Point defects in crystals that contain carbon: change in volume per atom and distance to the site's neighbours

Calculated values, r2SCAN in VASP: change in volume per atom and distance to the site's neighbours for 8 point defects in crystals that contain carbon, one row per crystal.

```json
[
  {"crystal": "SiC", "crystal structure": "P6_3mc", "defect": "Li-doped, cell of 32 atoms", "change in volume (%)": 1.410, "mean distance to neighbours (Å)": 2.1017},
  {"crystal": "HfNbCN", "crystal structure": "P3m1", "defect": "25% W", "change in volume (%)": -1.171, "mean distance to neighbours (Å)": 2.2002},
  {"crystal": "ZrNb3Si2C6", "crystal structure": "P3m1", "defect": "B-doped, cell of 36 atoms", "change in volume (%)": 1.185, "mean distance to neighbours (Å)": 2.0466},
  {"crystal": "Ti3Mo3C2N4", "crystal structure": "P3m1", "defect": "25% O", "change in volume (%)": -0.108, "mean distance to neighbours (Å)": 2.1835},
  {"crystal": "HfTiC2", "crystal structure": "R-3m", "defect": "14.3% Nb", "change in volume (%)": -0.834, "mean distance to neighbours (Å)": 2.2420},
  {"crystal": "SrC2", "crystal structure": "I4/mmm", "defect": "Y-doped, cell of 24 atoms", "change in volume (%)": -4.861, "mean distance to neighbours (Å)": 2.7503},
  {"crystal": "MoSi2C3", "crystal structure": "P3m1", "defect": "6.25% In", "change in volume (%)": 2.097, "mean distance to neighbours (Å)": 2.1174},
  {"crystal": "Ti2InC", "crystal structure": "P6_3/mmc", "defect": "12.5% Ag", "change in volume (%)": -0.549, "mean distance to neighbours (Å)": 3.0690}
]
```

The distance to the site's neighbours and the change in volume per atom tend to move in opposite directions in this table, although a few rows break the pattern. One exception is MoSi2C3 with 6.25% In: its distance to the site's neighbours is larger than that of B-doped ZrNb3Si2C6 (2.1174 Å against 2.0466 Å), yet its change in volume per atom is larger (2.097 % against 1.185 %). The distance to the site's neighbours of Ti2InC with 12.5% Ag, 3.0690 Å, is the largest distance to the site's neighbours here, while that of B-doped ZrNb3Si2C6, 2.0466 Å, is the smallest distance to the site's neighbours. Taking only the 3 crystals that contain silicon, I get a mean distance to the site's neighbours of 2.0886 Å. The others give 2.4890 Å.